The maximum shift of a host atom, outward shift of the neighbours and defect formation energy of 10 aluminium vacancies in crystals that contain aluminium follow, all computed in SevenNet 0.13.0 with SevenNet-0.

<table>
<tr><th>crystal</th><th>crystal structure</th><th>defect</th><th>max. shift of a host atom (Å)</th><th>mean outward shift of neighbours (Å)</th><th>defect formation energy (eV)</th></tr>
<tr><td>ScAl2GaO6</td><td>R3</td><td>Al vacancy (site 1 of 2), cell of 39 atoms</td><td>0.248</td><td>0.20</td><td>11.961</td></tr>
<tr><td>Mg2Al3GaO8</td><td>R-3m</td><td>Al vacancy, cell of 27 atoms</td><td>0.281</td><td>0.25</td><td>11.718</td></tr>
<tr><td>Al3GaO6</td><td>R3</td><td>Al vacancy (site 3 of 3), cell of 39 atoms</td><td>0.279</td><td>0.17</td><td>11.393</td></tr>
<tr><td>LaYAl2O6</td><td>R32</td><td>Al vacancy, cell of 39 atoms</td><td>0.534</td><td>0.12</td><td>11.089</td></tr>
<tr><td>AlInO3</td><td>R32</td><td>Al vacancy, cell of 39 atoms</td><td>0.296</td><td>0.26</td><td>10.864</td></tr>
<tr><td>Al2CO</td><td>P-6m2</td><td>Al vacancy (next to 3 C and 2 O), cell of 31 atoms</td><td>0.090</td><td>0.09</td><td>4.685</td></tr>
<tr><td>Al3In2P5</td><td>R3m</td><td>Al vacancy (site 2 of 3), cell of 29 atoms</td><td>0.436</td><td>−0.26</td><td>3.854</td></tr>
<tr><td>Al5InAs3P3</td><td>Cm</td><td>Al vacancy (site 1 of 5), cell of 23 atoms</td><td>0.880</td><td>0.16</td><td>2.831</td></tr>
<tr><td>Ti4AlAsC2</td><td>P-6m2</td><td>Al vacancy, cell of 31 atoms</td><td>0.120</td><td>0.01</td><td>2.204</td></tr>
<tr><td>Al</td><td>fcc</td><td>Al vacancy, cell of 26 atoms</td><td>0.021</td><td>−0.02</td><td>0.606</td></tr>
</table>

At the top in outward shift of the neighbours stands the Al vacancy in AlInO3 with 0.26 Å, at the bottom the Al vacancy in Al3In2P5 with −0.26 Å. Across the table, outward shifts of the neighbours and defect formation energies mostly rise together. Compare the Al vacancy in AlInO3 with the Al vacancy in ScAl2GaO6: the outward shift of the neighbours of the Al vacancy in AlInO3 is larger at 0.26 Å (against 0.20 Å), but its defect formation energy of 10.864 eV is lower than the 11.961 eV of the Al vacancy in ScAl2GaO6. Averaged over the 6 crystals that contain oxygen, the outward shift of the neighbours is 0.18 Å. The others average −0.03 Å.

The defects are neutral. Their energies refer to atoms exchanged with the pure elements.